# Crystals of space group P4mm: mean nearest-neighbour distance, maximum zone-centre phonon frequency without LO shift and minimum optical phonon frequency

For 6 crystals of space group P4mm, the mean nearest-neighbour distance, maximum zone-centre phonon frequency without LO shift and minimum optical phonon frequency were computed with PET-OMat-S, using UPET 0.3.1. The results are given in the table.

| crystal | mean nearest-neighbour distance (Å) | max. phonon at Γ, no LO shift (cm⁻¹) | min. optical phonon at Γ (cm⁻¹) |
|---|---|---|---|
| MnFe4Ni3Pt2 | 2.5508 | 266.1 | 54.9 |
| Zr2V2SiGe | 2.6296 | 355.3 | 129.1 |
| TiCoIr2 | 2.5263 | 254.2 | 94.7 |
| Fe2Ni3Pt3 | 2.5529 | 249.7 | 94.8 |
| TaAlCu2 | 2.5844 | 306.9 | 118.7 |
| Fe7CoNi5Pt | 2.4965 | 278.7 | 44.7 |

- The mean nearest-neighbour distance and the minimum optical phonon frequency tend to go together in this table: a larger mean nearest-neighbour distance usually comes with a higher minimum optical phonon frequency.
- The trend does not hold for MnFe4Ni3Pt2 and TiCoIr2. The mean nearest-neighbour distance is 2.5508 Å for MnFe4Ni3Pt2 and 2.5263 Å for TiCoIr2, while the minimum optical phonon frequency is 54.9 cm⁻¹ and 94.7 cm⁻¹ respectively, so the minimum optical phonon frequency of MnFe4Ni3Pt2 is lower.
- The mean minimum optical phonon frequency is 64.8 cm⁻¹ for the 3 crystals that contain iron and 114.2 cm⁻¹ for all others.